Calculated mean nearest-neighbour distances for crystals that contain tellurium

Values of mean nearest-neighbour distances for 9 crystals that contain tellurium. They were calculated in UPET with PET-OMAD-S. Mean atomic mass comes from the formula alone, not from the calculations.

| crystal | mean nearest-neighbour distance (Å) | mean atomic mass (u) |
|---|---|---|
| SnTeO4 (Cmmm) | 2.10 | 52 |
| Mg4Te2SeS (Pmm2) | 2.58 | 58 |
| Mg2TeSe (Cm) | 2.63 | 64 |
| Zn2Be2Te3S (Cm) | 2.33 | 70 |
| Zn4HgTeSe4 (Imm2) | 2.49 | 91 |
| MgZn2CdTe4 (Cm) | 2.67 | 97 |
| LiIn2CuTe4 (I-4) | 2.64 | 101 |
| In2Te (CdI2 type) | 3.09 | 119 |
| Au2SnTe3 (Imm2) | 2.72 | 149 |

Mean nearest-neighbour distance and mean atomic mass tend to rise together. Where the mean nearest-neighbour distance is larger, the mean atomic mass is mostly higher. Mg4Te2SeS goes against this: its mean nearest-neighbour distance is larger than that of Zn2Be2Te3S (2.58 Å against 2.33 Å), yet its mean atomic mass is lower (58 u against 70 u). Mg2TeSe and Zn4HgTeSe4 do not follow the trend either. The mean nearest-neighbour distance of Mg2TeSe (2.63 Å) is larger than that of Zn4HgTeSe4 (2.49 Å), but the mean atomic mass of Mg2TeSe (64 u) is lower than the mean atomic mass of Zn4HgTeSe4 (91 u). Mean nearest-neighbour distance ranges from 2.10 Å for SnTeO4 to 3.09 Å for In2Te.